Calculated band gaps of crystals that contain oxygen

The band gaps of 11 crystals that contain oxygen appear in the table that follows. They come from calculations with WC, carried out in Elk 10.4.9. The crystal structures had been relaxed beforehand with r2SCAN. The mean atomic mass listed here is fixed by the formula and is not part of the computed data.

```
crystal            structure  mean atomic mass (u)  band gap (eV)
SrPbO2                P4/mmm                    82          0.206
BiOF                    R-3m                    81          2.979
Ag2O            antifluorite                    77          0.000
La2SO2                 P-3m1                    68          2.925
LaClO                 P4/nmm                    63          3.977
PbTiO3      cubic perovskite                    61          1.580
BaSrTaAlO6             F-43m                    53          3.609
CuO                rock salt                    40          0.000
VInO4                   Cmmm                    38          0.604
KNbO3                    R3m                    36          2.289
MgGeO2                  R-3m                    32          0.897
```

Compare SrPbO2 and BiOF. Their mean atomic masses are nearly equal (82 u and 81 u), whereas the band gap is 0.206 eV for the one and 2.979 eV for the other. Knowing the mean atomic mass of a crystal in this table tells us little about its band gap.